Computed band gaps across crystals of space group Amm2 that contain oxygen

Below are 6 crystals of space group Amm2 that contain oxygen with their band gaps, as calculated in VASP with HSE06. Before these calculations, all structures were relaxed with LDA. The mean atomic mass is not a calculated result. It follows directly from the formula.

<table>
<tr><th>crystal</th><th>band gap (eV)</th><th>mean atomic mass (u)</th></tr>
<tr><td>ZrTiPb2O6</td><td>3.272</td><td>64.9</td></tr>
<tr><td>Sr2HfPbO6</td><td>2.363</td><td>65.7</td></tr>
<tr><td>SnPbO3</td><td>3.020</td><td>74.8</td></tr>
<tr><td>Sr2HfTiO6</td><td>4.074</td><td>49.8</td></tr>
<tr><td>Sr2ZrTiO6</td><td>4.224</td><td>41.0</td></tr>
<tr><td>Ba2ZrTiO6</td><td>4.253</td><td>51.0</td></tr>
</table>

- Ba2ZrTiO6 comes out with the largest band gap, at 4.253 eV, while Sr2HfPbO6 has the smallest band gap, at 2.363 eV.
- There is a rough trend that the band gap is smaller where the mean atomic mass is higher.
- The trend breaks for SnPbO3 and Sr2HfPbO6. SnPbO3 has a mean atomic mass of 74.8 u and Sr2HfPbO6 one of 65.7 u, yet the band gap is 3.020 eV for SnPbO3 and 2.363 eV for Sr2HfPbO6, so larger for SnPbO3.
- Averaged over the 3 crystals that contain lead, the band gap is 2.885 eV. For the rest it is 4.184 eV.